Computed formation energy, maximum zone-centre phonon frequency without LO shift and density for crystals that contain tantalum

For each of 18 crystals that contain tantalum, the table gives the formation energy, maximum zone-centre phonon frequency without LO shift and density, computed with rev-vdW-DF2 using the CP2K code.

\begin{tabular}{lrrrr}
\hline
crystal & structure & formation energy (eV/atom) & max. phonon at Γ, no LO shift (cm⁻¹) & density (g/cm³) \\
\hline
ZrTaNb2N4 & P-6m2 & -1.493 & 640.93 & 9.7 \\
TaMoN & P4/nmm & -0.978 & 601.33 & 13.1 \\
TaNbN & P4/nmm & -0.907 & 580.41 & 12.2 \\
TaNbN2 & P-3m1 & -1.192 & 517.44 & 11.6 \\
HfTaN2 & P-3m1 & -1.361 & 475.60 & 14.2 \\
TaS2 & P6\_3/mmc & -1.272 & 395.72 & 7.1 \\
TaMoSe2S2 & P-6m2 & -0.982 & 391.21 & 6.9 \\
TiTaSiGe & Pmmm & -0.307 & 360.25 & 8.6 \\
TaAl & Cmmm & -0.213 & 302.18 & 10.4 \\
ZrTaSe2 & P-6m2 & -0.543 & 284.72 & 8.2 \\
TaCdSe2 & P-6m2 & -0.595 & 272.31 & 7.9 \\
TaAs & I4\_1md & -0.504 & 252.23 & 12.1 \\
TaW2Mo & F-43m & -0.111 & 227.81 & 16.5 \\
TaRh3 & Cu3Au type & -0.630 & 227.77 & 13.9 \\
TaW3 & Cmmm & -0.058 & 209.83 & 18.6 \\
TaSnSe4 & P2/m & -0.537 & 206.95 & 6.6 \\
TaPd3 & Cu3Au type & -0.338 & 206.54 & 13.5 \\
TaPt2 & I4/mmm & -0.784 & 180.88 & 19.5 \\
\hline
\end{tabular}

- A higher formation energy tends to go with a lower maximum zone-centre phonon frequency without LO shift in this table.
- The trend is not without exceptions. The formation energy of TaAl is higher than that of TaPt2, −0.213 eV/atom compared with −0.784 eV/atom, but the maximum zone-centre phonon frequency without LO shift of TaAl is higher: 302.18 cm⁻¹ against 180.88 cm⁻¹.
- A further exception comes from TiTaSiGe and TaRh3. The formation energy of TiTaSiGe is higher, −0.307 eV/atom compared with −0.630 eV/atom, but its maximum zone-centre phonon frequency without LO shift of 360.25 cm⁻¹ is higher than the 227.77 cm⁻¹ found for TaRh3.
- Among the 5 crystals that contain nitrogen, the mean maximum zone-centre phonon frequency without LO shift comes to 563.14 cm⁻¹, whereas the other crystals average 270.65 cm⁻¹.

Calculations of this kind cannot tell us whether all of these crystals can actually be made, and some of them exist only on paper.